Each row of the table is one of 10 films that contain lithium, with its minimum direct gap, electron affinity and ionisation energy as obtained from HSE06@PBE calculations in GPAW 26.7.0. The crystal structures used here were relaxed beforehand with PBE.

| crystal | crystal structure | film | minimum direct gap (eV) | electron affinity (eV) | ionisation energy (eV) |
|---|---|---|---|---|---|
| LiHF2(11-20) | R-3m | 9.1 Å | 9.602 | 1.020 | 10.62 |
| LiAgF2(110) | I-42d | 7.3 Å | 3.794 | 3.998 | 7.78 |
| LiI(110) | rock salt | 6.4 Å | 4.115 | 2.095 | 6.17 |
| LiPbIO(010) | C2/m | 4.1 Å | 4.075 | 1.944 | 6.02 |
| Li2ZrO3(010) | C2/c | 4.5 Å | 3.637 | 2.221 | 5.86 |
| Li2O(111) | antifluorite | 10.7 Å | 4.315 | 0.904 | 5.22 |
| LiP5(100) | Pna2_1 | 15.7 Å | 1.551 | 3.462 | 4.90 |
| LiZnN(110) | half-Heusler | 8.7 Å | 1.469 | 3.325 | 4.79 |
| LiYNCl(11-20) | R3m | 3.5 Å | 2.855 | 1.557 | 4.36 |
| Na3Li3Sb2(11-20) | P3m1 | 7.6 Å | 1.234 | 2.499 | 3.73 |

Of the crystals in the table, LiHF2(11-20) has the largest minimum direct gap, at 9.602 eV, and Na3Li3Sb2(11-20) has the smallest, at 1.234 eV. The ionisation energy mostly follows the minimum direct gap, so that a larger minimum direct gap tends to come with a higher ionisation energy. This does not hold for Li2O(111) and LiAgF2(110). Although Li2O(111) has the larger minimum direct gap of the two (4.315 eV against 3.794 eV), its ionisation energy is lower, at 5.22 eV against 7.78 eV.